The following table covers 10 crystals that contain arsenic. The minimum direct gaps given there were calculated in the unnamed code with r2SCAN. The mean atomic mass follows from the formula alone and was not calculated.

```
crystal             mean atomic mass (u)  minimum direct gap (eV)
Ba3As2 (P-3m1)                       112                     0.77
LaAs (rock salt)                     107                     0.41
LaAs2 (P2_1/c)                        96                     0.99
InAs (zinc blende)                    95                     0.08
GaAs (zinc blende)                    72                     0.97
GaAlAs2 (R3m)                         62                     1.35
AlAs (zinc blende)                    51                     2.63
Rb3AsF6 (Fm-3m)                       45                     4.80
BAs (zinc blende)                     43                     3.44
Rb2KAsF6 (Fm-3m)                      40                     4.98
```

There is a general tendency for the minimum direct gap to be smaller where the mean atomic mass is higher. This does not hold for Ba3As2 and InAs. The mean atomic mass of Ba3As2 is higher, at 112 u against 95 u, but its minimum direct gap is larger, at 0.77 eV against 0.08 eV. At 4.98 eV, the minimum direct gap of Rb2KAsF6 is the largest in the table. That of InAs, at 0.08 eV, is the smallest.